# Fluorine-doped crystals and their maximum atomic spin moment and gap between filled and empty levels

We calculated the maximum atomic spin moment and gap between filled and empty levels of 7 fluorine-doped crystals with r2SCAN, using GPAW. The results are given in the table.

\begin{tabular}{lrrrr}
\hline
crystal & crystal structure & defect & max. spin moment of an atom (μB) & gap between filled and empty levels (eV) \\
\hline
Na2MoO4 & spinel & F-doped, cell of 28 atoms & 0.708 & 0.896 \\
Zr3TiO8 & I-42m & F-doped, cell of 24 atoms & 0.410 & 0.000 \\
MgSiO3 & R3c & F-doped, cell of 40 atoms & 0.358 & 1.352 \\
Cs3TaO8 & I-42m & F-doped, cell of 24 atoms & 0.323 & 1.044 \\
SiO2 & P3\_221 & F-doped, cell of 27 atoms & 0.300 & 2.425 \\
Si & diamond & F-doped, cell of 32 atoms & 0.230 & 0.272 \\
NaIO4 & I4\_1/a & F-doped, cell of 24 atoms & 0.173 & 0.835 \\
\hline
\end{tabular}

The maximum atomic spin moment ranges from 0.173 μB for F-doped NaIO4 to 0.708 μB for F-doped Na2MoO4. In this set, the gap between filled and empty levels does not follow the maximum atomic spin moment in any clear way.